## Calculated maximum gap near the Fermi level and maximum atomic spin moment of point defects in crystals that contain oxygen

For 10 point defects in crystals that contain oxygen, the maximum gap near the Fermi level and maximum atomic spin moment were calculated with VASP at the LAK level and are given in the table. The crystal structures had been relaxed with r2SCAN before these calculations.

| crystal | crystal structure | defect | max. gap near the Fermi level (eV) | max. spin moment of an atom (μB) |
|---|---|---|---|---|
| Na2WO4 | spinel | Ta-doped, cell of 28 atoms | 5.32 | 0.211 |
| SiO2 | I-42d | F-doped, cell of 24 atoms | 4.65 | 0.162 |
| ZrHf3O8 | P-4m2 | 16.7% Ta | 3.84 | 0.719 |
| ScAlO3 | R32 | Ge-doped, cell of 40 atoms | 3.04 | 0.345 |
| AlGa2InO6 | R3 | Cd-doped, cell of 40 atoms | 2.98 | 0.131 |
| SrWO4 | I4_1/a | 6.25% N | 2.77 | 0.549 |
| BaO | rock salt | Ba vacancy, cell of 31 atoms | 2.67 | 0.258 |
| Y2O3 | P-3m1 | 5.56% N | 2.50 | 0.578 |
| Ba2ZnWO6 | Fm-3m | W-on-Zn antisite, cell of 40 atoms | 2.18 | 1.683 |
| CrClO | – | 25% N, sheet | 1.32 | 2.809 |

With 5.32 eV, Ta-doped Na2WO4 has the largest maximum gap near the Fermi level in the table, while CrClO with 25% N has the smallest, 1.32 eV. Crystals with a larger maximum atomic spin moment mostly have a smaller maximum gap near the Fermi level. The trend is broken by ZrHf3O8 with 16.7% Ta and the Ba vacancy in BaO. With 0.719 μB, ZrHf3O8 with 16.7% Ta has a larger maximum atomic spin moment than the Ba vacancy in BaO with 0.258 μB, but the maximum gap near the Fermi level of ZrHf3O8 with 16.7% Ta (3.84 eV) is larger than that of the Ba vacancy in BaO (2.67 eV). The same kind of exception occurs for Ta-doped Na2WO4 and Cd-doped AlGa2InO6. Although Ta-doped Na2WO4 has the larger maximum atomic spin moment of the two (0.211 μB against 0.131 μB), its maximum gap near the Fermi level is larger: 5.32 eV against 2.98 eV.